Using PBEsol in the unnamed code, I worked out the minimum direct gap and elastic constant C13 for 15 crystals of three elements, and these calculated values make up the table below. The mean atomic mass in the table is not a calculated result, as it follows directly from the chemical formula.

```json
[
  {"crystal": "Cs3NbO8", "structure": "I-42m", "mean atomic mass (u)": 51.6, "minimum direct gap (eV)": 3.033, "C13 (GPa)": 15.6},
  {"crystal": "WPbSe4", "structure": "I4_1/a", "mean atomic mass (u)": 117.8, "minimum direct gap (eV)": 0.542, "C13 (GPa)": 29.6},
  {"crystal": "NaGaS2", "structure": "I-42d", "mean atomic mass (u)": 39.2, "minimum direct gap (eV)": 2.595, "C13 (GPa)": 31.6},
  {"crystal": "RbBiO2", "structure": "R-3m", "mean atomic mass (u)": 81.6, "minimum direct gap (eV)": 1.573, "C13 (GPa)": 44.8},
  {"crystal": "Cd5Se2S3", "structure": "I-4m2", "mean atomic mass (u)": 81.6, "minimum direct gap (eV)": 0.718, "C13 (GPa)": 51.2},
  {"crystal": "Si3As3N", "structure": "P6_3/m", "mean atomic mass (u)": 46.1, "minimum direct gap (eV)": 1.209, "C13 (GPa)": 53.5},
  {"crystal": "AlAgS2", "structure": "P3m1", "mean atomic mass (u)": 49.7, "minimum direct gap (eV)": 1.882, "C13 (GPa)": 58.5},
  {"crystal": "ScGaO3", "structure": "R3", "mean atomic mass (u)": 32.5, "minimum direct gap (eV)": 4.045, "C13 (GPa)": 82.0},
  {"crystal": "Y2InN3", "structure": "P-3m1", "mean atomic mass (u)": 55.8, "minimum direct gap (eV)": 1.921, "C13 (GPa)": 92.5},
  {"crystal": "ZnGeO3", "structure": "R-3", "mean atomic mass (u)": 37.2, "minimum direct gap (eV)": 2.534, "C13 (GPa)": 100.5},
  {"crystal": "Sc4InN5", "structure": "R-3m", "mean atomic mass (u)": 36.5, "minimum direct gap (eV)": 1.344, "C13 (GPa)": 100.8},
  {"crystal": "ScAl5N6", "structure": "P3m1", "mean atomic mass (u)": 22.0, "minimum direct gap (eV)": 3.020, "C13 (GPa)": 114.2},
  {"crystal": "ScGaO3", "structure": "R3c", "mean atomic mass (u)": 32.5, "minimum direct gap (eV)": 3.961, "C13 (GPa)": 116.2},
  {"crystal": "GaInO3", "structure": "P6_3/mmc", "mean atomic mass (u)": 46.5, "minimum direct gap (eV)": 1.764, "C13 (GPa)": 133.4},
  {"crystal": "TiSiO4", "structure": "I-4m2", "mean atomic mass (u)": 23.3, "minimum direct gap (eV)": 2.434, "C13 (GPa)": 155.3}
]
```

- The elastic constant C13 ranges from 15.6 GPa for Cs3NbO8 up to 155.3 GPa for TiSiO4.
- On the whole, crystals with a higher mean atomic mass have a lower elastic constant C13, although the pattern is not perfect.
- One exception concerns GaInO3 and ScGaO3 (R3). The mean atomic mass is higher for GaInO3 (46.5 u) than for ScGaO3 (R3) (32.5 u), while the elastic constant C13 of GaInO3, at 133.4 GPa, is higher than that of ScGaO3 (R3), at 82.0 GPa.
- Si3As3N (mean atomic mass 46.1 u) and GaInO3 (mean atomic mass 46.5 u) are nearly identical in mean atomic mass but not in elastic constant C13, which is 53.5 GPa and 133.4 GPa respectively.
- Averaged over the 3 crystals that contain sulfur, the elastic constant C13 is 47.1 GPa, compared with 86.5 GPa for the rest.